This table collects calculated maximum gap near the Fermi level and maximum atomic spin moment for 13 germanium-doped crystals, obtained with PBE in VASP.

| crystal | crystal structure | defect | max. gap near the Fermi level (eV) | max. spin moment of an atom (μB) |
|---|---|---|---|---|
| LiP5 | Pna2_1 | Ge-doped, cell of 24 atoms | 0.2 | 0.27 |
| MnBi2Te2Se2 | – | Ge-doped, sheet, cell of 28 atoms | 0.3 | 4.12 |
| TiFeO3 | R3c | Ge-doped, cell of 40 atoms | 0.3 | 3.49 |
| BSb | – | Ge-doped, sheet, cell of 32 atoms | 0.5 | 0.10 |
| CaMn2O4 | Fddd | Ge-doped, cell of 28 atoms | 0.5 | 4.35 |
| Y2CBrN3 | Cmmm | Ge-doped, cell of 28 atoms | 0.7 | 0.20 |
| GaIn3Se2S2 | Pm | Ge-doped, cell of 32 atoms | 0.8 | 0.18 |
| AlGaB4N6 | P3m1 | Ge-doped, cell of 48 atoms | 1.7 | 0.29 |
| KAs4ClO6 | P6/mmm | Ge-doped, cell of 36 atoms | 1.8 | 0.31 |
| AlBi3O6 | R3 | Ge-doped, cell of 30 atoms | 1.9 | 0.28 |
| Al3GaO6 | Cm | Ge-doped, cell of 40 atoms | 2.5 | 0.32 |
| BN | – | Ge-doped, sheet, cell of 32 atoms | 2.9 | 0.30 |
| Al5GaN6 | R3 | Ge-doped, cell of 48 atoms | 3.1 | 0.19 |

Comparing the maximum atomic spin moment with the maximum gap near the Fermi level across the table reveals no clear pattern. Ge-doped Al5GaN6 has the largest maximum gap near the Fermi level in the table, 3.1 eV, and Ge-doped LiP5 has the smallest, 0.2 eV. For the 4 crystals that contain aluminium, the mean maximum gap near the Fermi level comes to 2.3 eV. The remaining crystals have a mean of 0.9 eV.